For 7 films with (110) faces that contain zinc, surface energy, mean nearest-neighbour distance and net spin moment per atom were calculated with PBEsol using VASP. The results are listed below.

```
crystal        crystal structure   film  surface energy (J/m²)  mean nearest-neighbour distance (Å)  net moment per atom (μB)
ZnCo2Sn(110)              P4/mmm  8.6 Å                    1.3                               2.5001                      0.04
MnZn(110)              CsCl type  6.2 Å                    1.9                               2.5466                      1.67
Mn2ZnAl(110)              P4/mmm  7.7 Å                    2.1                               2.5538                      1.33
EuZn3(110)                 Fm-3m  7.0 Å                    0.9                               2.7628                      1.80
PrScZnAg(110)               P4mm  4.7 Å                    1.1                               2.7650                      0.60
Ho2ZnPd(110)              P4/mmm  5.0 Å                    1.0                               2.8346                      1.77
GdZn(110)              CsCl type  5.0 Å                    1.1                               2.9556                      3.84
```

Mean nearest-neighbour distance and net spin moment per atom tend to rise together: where mean nearest-neighbour distance is larger, net spin moment per atom is usually larger. PrScZnAg(110) and MnZn(110) do not fit this pattern. Mean nearest-neighbour distance is larger for PrScZnAg(110) (2.7650 Å against 2.5466 Å), while its net spin moment per atom is smaller (0.60 μB against 1.67 μB). GdZn(110) has the largest net spin moment per atom, 3.84 μB, and ZnCo2Sn(110) the smallest, 0.04 μB.